# A look at mean nearest-neighbour distance and maximum atomic spin moment in sheets that contain chlorine

What follows are the calculated mean nearest-neighbour distance and maximum atomic spin moment of 15 sheets that contain chlorine. The method was PBEsol, and the program was VASP 6.6.1.

| crystal | mean nearest-neighbour distance (Å) | max. spin moment of an atom (μB) |
|---|---|---|
| MgCuBr3Cl | 2.4708 | 0.382 |
| MgCuCl4 | 2.3556 | 0.506 |
| CaCuCl4 | 2.4396 | 0.517 |
| MoCl3 | 2.3819 | 0.789 |
| TiCl3 | 2.3951 | 0.820 |
| CoICl | 2.4951 | 2.146 |
| CrCoS2Cl2 | 2.2688 | 2.753 |
| CrRuCl6 | 2.3270 | 2.808 |
| Cr2BrCl5 | 2.3417 | 2.846 |
| Cr2Br5Cl | 2.4226 | 2.885 |
| VCrBr5Cl | 2.4257 | 2.913 |
| TiVCr2Cl4O4 | 2.0909 | 2.913 |
| FeBrCl | 2.4803 | 3.470 |
| GaFeCl2O2 | 2.0719 | 3.686 |
| MnICl | 2.6493 | 4.377 |

At the top of the maximum atomic spin moment scale sits MnICl, with 4.377 μB. At the bottom sits MgCuBr3Cl, with 0.382 μB. There is no clear link between the maximum atomic spin moment and the mean nearest-neighbour distance in these crystals. Crystals that contain copper number 3 here. They have a mean maximum atomic spin moment of 0.468 μB, while the others have one of 2.700 μB.